**Point defects in crystals that contain boron: calculated change in volume per atom and maximum atomic spin moment**

We report the change in volume per atom and maximum atomic spin moment of 13 point defects in crystals that contain boron, calculated at the r2SCAN level with VASP.

| crystal | crystal structure | defect | change in volume (%) | max. spin moment of an atom (μB) |
|---|---|---|---|---|
| BaAlBO3F2 | P-62c | 16.7% La | -0.7 | 0.6 |
| B6P | R-3m | Se-doped, cell of 28 atoms | 2.5 | 0.3 |
| Mg3BN3 | P4/mmm | C-doped, cell of 56 atoms | 0.8 | 0.3 |
| ZrBN2Cl | I-4m2 | O-doped, cell of 25 atoms | 1.0 | 0.3 |
| CuBC4N4 | P-43m | Co-doped, cell of 40 atoms | -0.3 | 2.1 |
| RhBO3 | R-3c | Ru-doped, cell of 40 atoms | 0.3 | 0.8 |
| GaBO3 | R-3c | Ge-doped, cell of 40 atoms | 1.6 | 0.4 |
| AlBN2 | P3m1 | 25% Si | 5.8 | 0.1 |
| LaB3O6 | C2/c | Hf-doped, cell of 40 atoms | -2.7 | 0.7 |
| RbNa2BO3 | Pmmn | Ge-doped, cell of 28 atoms | 6.0 | 0.2 |
| NaMgBO3 | C2/c | 25% Ge | 8.7 | 0.3 |
| LaB2ClO4 | P-1 | Ge-doped, cell of 32 atoms | 3.4 | 0.3 |
| FeBO3 | R-3c | Sn-doped, cell of 40 atoms | 2.3 | 4.1 |

On the whole, the data show an inverse tendency, with a smaller maximum atomic spin moment mostly found alongside a larger change in volume per atom. Sn-doped FeBO3 and BaAlBO3F2 with 16.7% La run counter to this tendency. The change in volume per atom of Sn-doped FeBO3 (2.3 %) exceeds that of BaAlBO3F2 with 16.7% La (-0.7 %), whereas the maximum atomic spin moment of Sn-doped FeBO3 (4.1 μB) is larger than that of BaAlBO3F2 with 16.7% La (0.6 μB).